**Computed values of volume per atom, minimum direct gap and density for crystals that contain silicon**

The table below contains 8 crystals that contain silicon, together with their volume per atom, minimum direct gap and density as calculated in VASP 6.6.1 with rSCAN. The column of mean atomic mass requires no calculation, as it is determined by the formula.

| crystal | volume per atom (Å³) | mean atomic mass (u) | minimum direct gap (eV) | density (g/cm³) |
|---|---|---|---|---|
| Si3Ge5Sn2 (I-4m2) | 24.15 | 68.5 | 0.32 | 4.709 |
| Si5Sn (Cmc2_1) | 23.67 | 43.2 | 0.54 | 3.030 |
| SiGeO4 (Cmmm) | 8.56 | 27.5 | 3.87 | 5.326 |
| Si2CO6 (C222) | 11.47 | 18.2 | 6.81 | 2.640 |
| ZrSi3Ge2N8 (C2) | 10.99 | 30.9 | 2.39 | 4.669 |
| SiN2 (Pa-3) | 7.26 | 18.7 | 6.35 | 4.274 |
| Si7Sn (Pmm2) | 21.66 | 39.4 | 0.56 | 3.021 |
| Si3Sn (P3m1) | 23.52 | 50.7 | 0.33 | 3.582 |

Without exception, the order by minimum direct gap runs opposite to the order by mean atomic mass. For the 4 crystals that contain tin, the minimum direct gap averages 0.44 eV. The other crystals average 4.85 eV.